## Defect formation energy and gap between filled and empty levels for a set of point defects in crystals that contain molybdenum

Calculations with r2SCAN, carried out in VASP, yielded the defect formation energy and gap between filled and empty levels of the 7 point defects in crystals that contain molybdenum shown in the table.

```
crystal    crystal structure                                                     defect  defect formation energy (eV)  gap between filled and empty levels (eV)
WMoO6                     Pc                           W interstitial, cell of 33 atoms                          -0.2                                      0.00
MoBiF6                   R-3                        Mo-on-Bi antisite, cell of 32 atoms                           0.0                                      2.01
MoS2                       –                        Mo vacancy, sheet, cell of 35 atoms                           4.6                                      0.27
W2MoSeS5                   –           S vacancy (site 3 of 5), sheet, cell of 26 atoms                           3.1                                      0.95
CaMo2PbO8                I-4                           H interstitial, cell of 25 atoms                           1.1                                      0.86
MoPbO4                I4_1/a                                O vacancy, cell of 23 atoms                           5.2                                      0.49
W2MoSi6                 C222  Si vacancy (next to 3 Mo, 5 Si and 2 W), cell of 35 atoms                           1.0                                      0.00
```

Crystals that contain tungsten, 3 in number, average 0.32 eV in gap between filled and empty levels, while the remaining crystals average 0.91 eV. The defect formation energy and the gap between filled and empty levels vary largely independently of each other in the table. The defects are neutral, and their energies refer to atoms exchanged with the pure elements.